# Oxygen interstitials: calculated density of states near the Fermi level and defect formation energy

The density of states near the Fermi level and defect formation energy of 10 oxygen interstitials were calculated with r2SCAN in VASP, and the results are collected in the following table.

| crystal | crystal structure | defect | DOS within 0.4 eV of the Fermi level (states/eV per atom) | defect formation energy (eV) |
|---|---|---|---|---|
| TiN | rock salt | O interstitial, cell of 33 atoms | 0.4 | 2.2 |
| CuPt2W | P4/mmm | O interstitial, cell of 33 atoms | 0.5 | 1.3 |
| Hf6O | P-31c | O interstitial, cell of 43 atoms | 0.5 | 0.6 |
| Zr3TiNb2N6 | Cm | O interstitial, cell of 25 atoms | 0.3 | −0.1 |
| ZrTiN2 | P4/mmm | O interstitial, cell of 33 atoms | 0.4 | −0.4 |
| RuC2 | Pmmn | O interstitial, cell of 25 atoms | 0.5 | −0.9 |
| Ge2PbC3 | P3m1 | O interstitial, cell of 25 atoms | 0.1 | −1.4 |
| NbSiC2 | P6_3mc | O interstitial, cell of 33 atoms | 0.3 | −1.8 |
| LaC2 | I4/mmm | O interstitial, cell of 25 atoms | 0.3 | −3.0 |
| Ta3W2 | Fmmm | O interstitial, cell of 36 atoms | 0.7 | −3.6 |

Of all the crystals in the table, the O interstitial in TiN has the highest defect formation energy, 2.2 eV, and the O interstitial in Ta3W2 the lowest, −3.6 eV. If we compare the density of states near the Fermi level with the defect formation energy, no clear pattern emerges from these crystals. If we split the table, the 3 crystals that contain titanium come to a mean defect formation energy of 0.6 eV, and the remaining ones to −1.3 eV. We treat the defects as neutral and take their energies for atoms exchanged with the pure elements.